# Calculated minimum optical phonon frequency, shear modulus and lattice parameter a of crystals of space group Pm-3n

The table lists the minimum optical phonon frequency, shear modulus and lattice parameter a of 8 crystals of space group Pm-3n. All values were calculated with PBEsol in VASP.

| crystal | min. optical phonon at Γ (cm⁻¹) | shear modulus (GPa) | a (Å) |
|---|---|---|---|
| Cr3Ge | 161 | 145.75 | 4.53 |
| V3Sn | 93 | 11.44 | 4.90 |
| AlMo3 | 162 | 130.43 | 4.92 |
| AgMo3 | 105 | 67.76 | 4.99 |
| Nb3Rh | 108 | 92.75 | 5.11 |
| Nb3Pt | 69 | 89.37 | 5.13 |
| Hf3Ge | 75 | 49.88 | 5.36 |
| Zr3Hg | 82 | 65.31 | 5.52 |

The shear modulus tends to follow the minimum optical phonon frequency. When the minimum optical phonon frequency is higher, the shear modulus is mostly higher. V3Sn and Nb3Pt break the pattern. The minimum optical phonon frequency is 93 cm⁻¹ for V3Sn and 69 cm⁻¹ for Nb3Pt. The shear modulus is 11.44 GPa for V3Sn and 89.37 GPa for Nb3Pt, so that of V3Sn is lower.